### Results for crystals that contain strontium: volume per atom, bulk modulus and Poisson's ratio

This table gives calculated values, not measured ones: the volume per atom, bulk modulus and Poisson's ratio of 7 crystals that contain strontium, obtained with PET-OMAD-S in UPET.

```
crystal               volume per atom (Å³)  bulk modulus (GPa)  Poisson's ratio
SrHgO2 (R-3m)                         19.8                  60             0.38
SrHg2As2 (P-3m1)                      25.3                  49             0.34
Sr3Zn6Sb3As2P (P31m)                  23.7                  53             0.33
SrAuO2 (P4/mmm)                       14.8                 102             0.31
SrAs2O6 (P-31m)                       12.7                 114             0.28
SrCaMg4Sb4 (C2/m)                     28.6                  41             0.24
BaSrAlGa3 (P3m1)                      26.9                  39             0.22
```

The table shows a tendency for the bulk modulus to decrease as the volume per atom increases. Counter to this tendency, the bulk modulus of SrCaMg4Sb4 (41 GPa) is higher than that of BaSrAlGa3 (39 GPa), even though the volume per atom of SrCaMg4Sb4 is larger (28.6 Å³ vs 26.9 Å³).